I ran PET-MAD-S 1.6 calculations in UPET 0.3.1 on 15 crystals of three elements, and the table below collects their elastic constant C12 and Young's modulus.

```
crystal	C12 (GPa)	Young's modulus (GPa)
V3W2C5 (I-4m2)	178.8	156
TaWGe4 (P4/mmm)	97.6	313
TaSi5C6 (P3m1)	93.8	356
Nb4WSi5 (R-3m)	92.4	151
CsW2N6 (Fd-3m)	88.8	52
Ti3SiGe2 (P6_3/mmc)	84.7	124
Al2InN3 (I4/mmm)	68.8	368
In2TeSe (R-3m)	33.4	48
Si2Sn3Pb3 (P3m1)	30.2	52
HgZnTe2 (R3m)	29.3	46
CaLiY6 (P-6m2)	25.5	36
La3YC (Pm-3m)	18.0	48
CaHgI3 (R3c)	17.1	11
K2LiAs (P6_3/mmc)	14.9	26
K4BrCl3 (R-3m)	8.9	27
```

Crystals with a higher elastic constant C12 mostly have a higher Young's modulus as well, though not in every case. Compare V3W2C5 with Al2InN3: V3W2C5 has the higher elastic constant C12 (178.8 GPa versus 68.8 GPa), but a Young's modulus (156 GPa) that is lower than that of Al2InN3 (368 GPa). The highest elastic constant C12 in the table belongs to V3W2C5, at 178.8 GPa, and the lowest to K4BrCl3, at 8.9 GPa.